Calculated change in volume per atom and distance to the site's neighbours for point defects in crystals that contain titanium

The change in volume per atom and distance to the site's neighbours given below for 8 point defects in crystals that contain titanium come from calculations with GFN1-xTB in tblite.

| crystal | crystal structure | defect | change in volume (%) | mean distance to neighbours (Å) |
|---|---|---|---|---|
| TiSi3C4 | P-4m2 | Hf-doped, cell of 32 atoms | 2.4 | 2.1898 |
| Ti7C2N5 | C2/m | 10% P | 4.7 | 2.3489 |
| TiVCN | R3m | 14.3% Sn | -0.6 | 2.1183 |
| Ti2N | rutile | 25% V | -10.5 | 2.1272 |
| TiN | rock salt | Li-doped, cell of 32 atoms | -7.9 | 2.0373 |
| Ti2C | I4_1/amd | P-doped, cell of 24 atoms | 4.1 | 2.3639 |
| Ti3CN2 | P-3m1 | 12.5% P | 5.6 | 2.3227 |
| Ti2CN | P4/mmm | 25% O | 0.7 | 2.1546 |

The change in volume per atom and the distance to the site's neighbours broadly rise together: a larger change in volume per atom usually comes with a larger distance to the site's neighbours. A counterexample is Ti3CN2 with 12.5% P, whose change in volume per atom (5.6 %) is larger than that of P-doped Ti2C (4.1 %) but whose distance to the site's neighbours (2.3227 Å) is smaller than the value for P-doped Ti2C (2.3639 Å).